**Table of work function and mean nearest-neighbour distance for films that contain silver**

The table lists the work function and mean nearest-neighbour distance of 11 films that contain silver, calculated with PBEsol in Quantum ESPRESSO.

```
crystal          crystal structure                     film  work function (eV)  mean nearest-neighbour distance (Å)
CoAgSi4(11-20)                R-3m                    7.6 Å                4.81                                2.295
Ti2AlCo4Ag(100)               Cmmm                   15.1 Å                4.55                                2.449
Al2CoAg(110)                P4/mmm                    8.0 Å                4.80                                2.488
Cu3Ag(111)              Cu3Au type                    6.4 Å                4.89                                2.563
AgRu(11-20)                   R-3m                    6.8 Å                4.52                                2.581
Al3Ag(001)                    C2/m                    4.8 Å                4.29                                2.618
In4CuAg(100)                  I422                   13.5 Å                4.10                                2.737
Nb2Ag(001)                       –  10 Å, Ag at the surface                4.54                                2.827
Ag2Au3(111)                      –  12 Å, Ag at the surface                4.70                                2.864
ZrAgAu(110)                      –  10 Å, Ag at the surface                4.43                                2.866
Y3AgAu(100)                      –   8 Å, Ag at the surface                3.50                                2.910
```

Extremes of work function: maximum 4.89 eV (Cu3Ag(111)), minimum 3.50 eV (Y3AgAu(100)). A larger work function mostly goes with a smaller mean nearest-neighbour distance in these crystals. The trend does not hold for Ag2Au3(111) relative to AgRu(11-20): work function 4.70 eV against 4.52 eV, mean nearest-neighbour distance 2.864 Å against 2.581 Å. The crystal with the larger work function thus has the larger mean nearest-neighbour distance. Within the table, the 3 crystals that contain gold show a mean work function of 4.21 eV, compared with 4.56 eV for those that do not.